The table lists the band gaps of 6 crystals of two elements, as calculated at the DSH level with the unnamed plane-wave code. The geometries used were obtained from a preceding relaxation with r2SCAN+D3(BJ). The column for the mean atomic mass is given by the formula and does not depend on the calculations.

| crystal | band gap (eV) | mean atomic mass (u) |
|---|---|---|
| InTe (R3m) | 1.277 | 121.2 |
| InSe (R3m) | 1.517 | 96.9 |
| C5Br4 (P2_1/c) | 3.823 | 42.2 |
| C5Cl4 (P2_1/c) | 4.183 | 22.4 |
| C5F4 (P2_1/c) | 5.960 | 15.1 |
| H4C5 (P2_1/c) | 5.165 | 7.1 |

Crystals with a higher mean atomic mass tend to have a smaller band gap. Not every pair fits. For C5F4 the mean atomic mass is 15.1 u and the band gap is 5.960 eV. For H4C5 they are 7.1 u and 5.165 eV. The band gap of C5F4 is larger, although its mean atomic mass is higher.